# Crystals of space group C2: band gaps

The values of band gaps in the table come from HSE06 calculations in VASP on 9 crystals of space group C2. The structures come from a prior relaxation with PBEsol. The formula alone fixes the mean atomic mass, so the calculations do not affect it.

```
crystal,mean atomic mass (u),band gap (eV)
ScInSi2O7,29.8,5.478
HfTiO4,48.4,4.081
Lu2NbVO8,51.8,4.204
NbVAg6O8,57.4,2.027
GeSeS,61.2,2.691
V2Pb3O8,65.5,3.959
AlGa2In4As7,82.2,0.938
Al3Ga2Sb5,82.9,1.562
GaAg2BTe2Se2,88.7,1.748
```

The table places ScInSi2O7 at the top in band gap, with 5.478 eV, and AlGa2In4As7 at the bottom, with 0.938 eV. Where the band gap is larger, the mean atomic mass is usually lower. V2Pb3O8 and NbVAg6O8 run against this tendency: V2Pb3O8 has the larger band gap of the two (3.959 eV against 2.027 eV), yet its mean atomic mass, 65.5 u, is higher than that of NbVAg6O8, 57.4 u.

Some of these crystals exist only on paper, and calculations like these do not reveal whether every one of them can be made.